The outward shift of the neighbours, defect formation energy and maximum shift of a host atom of 15 point defects in crystals that contain sulfur were computed with PET-OMat-S. UPET was used for all runs, and the table shows the results.

<table>
<tr><th>crystal</th><th>crystal structure</th><th>defect</th><th>mean outward shift of neighbours (Å)</th><th>defect formation energy (eV)</th><th>max. shift of a host atom (Å)</th></tr>
<tr><td>Al2SeS</td><td>–</td><td>Al vacancy (next to 1 Al and 3 S), sheet, cell of 35 atoms</td><td>-0.62</td><td>2.08</td><td>1.30</td></tr>
<tr><td>Ga2SeS2</td><td>I4_1md</td><td>S vacancy, cell of 39 atoms</td><td>0.07</td><td>2.19</td><td>1.06</td></tr>
<tr><td>Cd3SeS2</td><td>P3m1</td><td>S vacancy (site 1 of 4), cell of 35 atoms</td><td>-0.27</td><td>2.72</td><td>0.82</td></tr>
<tr><td>HfS2</td><td>–</td><td>S-on-Hf antisite, sheet, cell of 36 atoms</td><td>0.00</td><td>6.92</td><td>0.52</td></tr>
<tr><td>Zn2TeS</td><td>P3m1</td><td>Te-on-Zn antisite (site 6 of 6), cell of 36 atoms</td><td>0.26</td><td>2.87</td><td>0.31</td></tr>
<tr><td>NbS2</td><td>–</td><td>S-on-Nb antisite, sheet, cell of 36 atoms</td><td>0.13</td><td>1.45</td><td>0.25</td></tr>
<tr><td>TaTeS</td><td>F-43m</td><td>Te vacancy, cell of 23 atoms</td><td>0.17</td><td>1.26</td><td>0.22</td></tr>
<tr><td>MgZn3HgS5</td><td>R3m</td><td>Hg-on-Zn antisite (site 3 of 3), cell of 30 atoms</td><td>0.18</td><td>1.39</td><td>0.21</td></tr>
<tr><td>NaS</td><td>P6_3/mmc</td><td>Na vacancy (site 2 of 2), cell of 31 atoms</td><td>0.02</td><td>2.09</td><td>0.17</td></tr>
<tr><td>SnS2</td><td>–</td><td>S-on-Sn antisite, sheet, cell of 36 atoms</td><td>-0.12</td><td>3.62</td><td>0.13</td></tr>
<tr><td>PbS</td><td>rock salt</td><td>Pb-on-S antisite, cell of 54 atoms</td><td>0.12</td><td>4.22</td><td>0.12</td></tr>
<tr><td>Zn2SeS</td><td>R3m</td><td>S-on-Se antisite, cell of 28 atoms</td><td>-0.09</td><td>-0.24</td><td>0.09</td></tr>
<tr><td>TiS</td><td>WC type</td><td>S vacancy, cell of 35 atoms</td><td>0.02</td><td>1.03</td><td>0.07</td></tr>
<tr><td>Pb4SeS3</td><td>R-3m</td><td>Se-on-S antisite (site 1 of 2), cell of 32 atoms</td><td>0.05</td><td>0.01</td><td>0.06</td></tr>
<tr><td>In2CdS4</td><td>spinel</td><td>Cd vacancy, cell of 27 atoms</td><td>0.00</td><td>3.71</td><td>0.04</td></tr>
</table>

The outward shift of the neighbours is largest for the Te-on-Zn antisite in Zn2TeS (0.26 Å) and smallest for the Al vacancy in Al2SeS (-0.62 Å). Here the defect formation energy and the outward shift of the neighbours seem unrelated. Neither tracks the other in a clear way. Compare the Al vacancy in Al2SeS (defect formation energy 2.08 eV, outward shift of the neighbours -0.62 Å) with the Na vacancy in NaS (defect formation energy 2.09 eV, outward shift of the neighbours 0.02 Å). The defect formation energies nearly match, the outward shifts of the neighbours do not. The mean outward shift of the neighbours is -0.17 Å for the 5 crystals that contain selenium, and 0.08 Å for the others. All defects here are neutral. The energies refer to exchange of atoms with the pure elements.